**Single layers: effective hole mass and band gap**

This table shows the effective hole mass and band gap of 11 single layers. None of the values is measured: all were calculated in VASP 6.6.1 with r2SCAN.

```
crystal      hole mass (mₑ)  band gap (eV)
Sc5BiTe7Se2           0.339           1.03
BiAs3Te3Se3           0.368           0.66
W2TeSe3               0.432           1.50
SiAs                  0.437           2.04
GeAs                  0.440           1.83
GeSn2Se3S3            0.538           1.03
YTeI                  0.646           2.51
BiTeI                 0.767           1.82
PbCl2                 1.825           3.50
InSiS3                3.167           2.36
ZnSn3O4               4.969           2.94
```

If we compare the effective hole mass with the band gap, we see a general tendency for a larger effective hole mass to come with a larger band gap. GeSn2Se3S3 and SiAs are one example that goes against this tendency. GeSn2Se3S3 has the larger effective hole mass (0.538 mₑ against 0.437 mₑ), but its band gap is smaller: 1.03 eV against 2.04 eV.